The table below lists the minimum direct gaps of 7 crystals that contain tantalum, as calculated with PBEsol in the unnamed code. The column for mean atomic mass is included for comparison. It is fixed by the formula rather than obtained from the calculations.

```
crystal           structure  minimum direct gap (eV)  mean atomic mass (u)
Ta2O5                  Pmmm                     0.53                  63.1
Ba2TaBiO6              C2/m                     2.44                  76.1
Ta2O5                  Pmmn                     2.85                  63.1
TaTlP2O8              P-3m1                     3.41                  47.9
KTaO3      cubic perovskite                     2.75                  53.6
TaAgO3                  R3c                     1.87                  67.4
Ta3O7F                 Cmmm                     2.91                  61.3
```

Crystals with a higher mean atomic mass mostly have a smaller minimum direct gap. Not every pair fits, however. For Ba2TaBiO6 and Ta2O5 (Pmmm) the mean atomic mass is 76.1 u and 63.1 u, and the minimum direct gap is 2.44 eV and 0.53 eV, so the higher mean atomic mass here goes with the larger minimum direct gap. Of all the crystals listed, TaTlP2O8 has the largest minimum direct gap (3.41 eV) and Ta2O5 (Pmmm) the smallest (0.53 eV).